# Density of states near the Fermi level, change in volume per atom and distance to the site's neighbours for a set of point defects in crystals that contain tin

Listed below are the density of states near the Fermi level, change in volume per atom and distance to the site's neighbours of 11 point defects in crystals that contain tin. All values were obtained from PBEsol calculations in VASP.

\begin{tabular}{lrrrrr}
\hline
crystal & crystal structure & defect & DOS within 0.4 eV of the Fermi level (states/eV per atom) & change in volume (\%) & mean distance to neighbours (Å) \\
\hline
Nb2SnC & P6\_3/mmc & Pb-doped, cell of 32 atoms & 0.5 & 0.522 & 3.115 \\
CuAuSn2 & P3m1 & 16.7\% Pb & 0.3 & 1.650 & 2.815 \\
SiGeSn2 & R-3m & 12.5\% Ga & 0.1 & -0.369 & 2.573 \\
LaSn3 & Cu3Au type & Sr-doped, cell of 32 atoms & 0.6 & 0.392 & 3.356 \\
Sn & I4\_1/amd & 12.5\% Pb & 0.5 & 2.399 & 3.166 \\
Si3Ge2Sn2C3 & P3m1 & 25\% Al & 0.1 & 0.065 & 2.427 \\
Mg2CdSnSe4 & P4/mmm & 25\% Cl & 0.2 & 2.153 & 2.856 \\
Si2Sn & P3m1 & Sb-doped, cell of 36 atoms & 0.2 & 0.077 & 2.595 \\
Si4GeSn3 & R3m & 6.25\% Al & 0.1 & 0.487 & 2.610 \\
Au5Sn & R32 & Lu-doped, cell of 24 atoms & 0.3 & 1.661 & 2.975 \\
Si3Ge3SnC & Pm & 8.33\% As & 0.2 & 0.348 & 2.486 \\
\hline
\end{tabular}

Sr-doped LaSn3 has the largest distance to the site's neighbours of all entries, 3.356 Å, while Si3Ge2Sn2C3 with 25% Al has the smallest distance to the site's neighbours, 2.427 Å. Crystals with a higher density of states near the Fermi level tend to have a larger distance to the site's neighbours, although not without exception. One deviation concerns Si3Ge3SnC with 8.33% As and Si4GeSn3 with 6.25% Al: with 0.2 states/eV per atom against 0.1 states/eV per atom, Si3Ge3SnC with 8.33% As has the higher density of states near the Fermi level, yet its distance to the site's neighbours, 2.486 Å, is smaller than the 2.610 Å of Si4GeSn3 with 6.25% Al. Averaged over the 5 crystals that contain silicon, the distance to the site's neighbours is 2.538 Å, while the other crystals give a mean of 3.047 Å.